# How crystals of two elements compare in volume per atom, minimum direct gap, formation energy and density

Each of the 6 crystals of two elements in this table comes with its volume per atom, minimum direct gap, formation energy and density, as calculated with HSE06+D3(BJ) in VASP.

```
crystal,volume per atom (Å³),minimum direct gap (eV),formation energy (eV/atom),density (g/cm³)
CdSe (zinc blende),27.730,1.61,-0.6899,5.730
CdSe (P6_3/mmc),26.405,1.47,-0.5941,6.018
CdSe (NiAs type),22.200,1.09,-0.6046,7.158
CdSe (wurtzite),27.759,1.67,-0.6887,5.724
Se2C (rutile),29.256,2.87,0.8071,3.215
CS2 (rutile),26.346,3.81,0.2605,1.599
```

Whichever crystal comes first by minimum direct gap comes last by density, and the same holds all the way through. CS2 has the largest minimum direct gap in the table, at 3.81 eV, and CdSe (NiAs type) the smallest, at 1.09 eV.